The 15 point defects in crystals that contain iron below are listed with their outward shift of the neighbours and maximum shift of a host atom, computed by PBE in GPAW.

| crystal | crystal structure | defect | mean outward shift of neighbours (Å) | max. shift of a host atom (Å) |
|---|---|---|---|---|
| BiFeO3 | R3c | Fe-on-Bi antisite, cell of 30 atoms | -0.227 | 0.42 |
| BaFe2S4 | I4/m | Fe vacancy, cell of 27 atoms | -0.065 | 0.34 |
| Al3Ga3Fe2 | P2/m | Ga vacancy (site 1 of 3), cell of 31 atoms | -0.027 | 0.29 |
| FeGe | P6/mmm | Ge vacancy (site 2 of 2), cell of 35 atoms | 0.011 | 0.15 |
| La2FeRuSi2 | P-4m2 | Fe-on-La antisite, cell of 24 atoms | -0.023 | 0.14 |
| FeTeSe | Pmn2_1 | Fe vacancy, cell of 23 atoms | 0.046 | 0.13 |
| FeSbAs | Pmn2_1 | Fe vacancy, cell of 23 atoms | -0.025 | 0.13 |
| V2FePd | P4/mmm | Fe vacancy, cell of 31 atoms | -0.019 | 0.12 |
| LiFeP | P4/nmm | Li-on-Fe antisite, cell of 24 atoms | 0.111 | 0.11 |
| FeAs2 | Pnnm | Fe vacancy, cell of 23 atoms | -0.039 | 0.10 |
| TiFe2Sn | Heusler | Fe-on-Sn antisite, cell of 32 atoms | -0.089 | 0.09 |
| Ga3Fe | P4_2/mnm | Fe vacancy, cell of 31 atoms | -0.048 | 0.08 |
| AlFe | CsCl type | Fe vacancy, cell of 31 atoms | -0.030 | 0.08 |
| NbAlFe2 | Heusler | Nb-on-Al antisite, cell of 32 atoms | -0.020 | 0.06 |
| Li4Fe3MoP4 | Amm2 | Li vacancy (next to 4 Fe and 5 P), cell of 23 atoms | -0.010 | 0.05 |

Sorting by maximum shift of a host atom does not bring the values of outward shift of the neighbours into any recognizable order.